Computed data for crystals of space group Pm-3m: densities

The table lists the calculated densities of 12 crystals of space group Pm-3m, obtained with PBE in VASP 6.6.1. The column of mean atomic mass comes from the formula, not from the calculations.

| crystal | density (g/cm³) | mean atomic mass (u) |
|---|---|---|
| Al4Cl | 1.8 | 28.68 |
| Na3LaO3 | 3.2 | 36.55 |
| Si3As2 | 3.6 | 46.82 |
| Ba3B2 | 3.8 | 86.72 |
| Zr3B5 | 4.9 | 40.97 |
| Be3BiAs | 5.0 | 62.19 |
| AlSn4 | 5.5 | 100.36 |
| Ta2S3 | 7.2 | 91.62 |
| PdGe | 7.4 | 89.53 |
| NdRh3B | 10.0 | 92.76 |
| NaOs3F | 12.8 | 122.54 |
| TiW3C4 | 13.0 | 80.93 |

The crystals with a higher density mostly also have a higher mean atomic mass. Against this tendency, TiW3C4 has a higher density than AlSn4 (13.0 g/cm³ and 5.5 g/cm³) and still a lower mean atomic mass (80.93 u and 100.36 u). The lower density of AlSn4 relative to TiW3C4, despite heavier atoms, follows from its larger volume per atom: 30.1 Å³ for AlSn4 and 10.3 Å³ for TiW3C4. The density of NaOs3F (12.8 g/cm³) is close to that of TiW3C4 (13.0 g/cm³), whereas their mean atomic mass differs clearly, at 122.54 u and 80.93 u. The density is highest for TiW3C4 (13.0 g/cm³) and lowest for Al4Cl (1.8 g/cm³). With PBE, volumes usually come out slightly too large and densities slightly too low.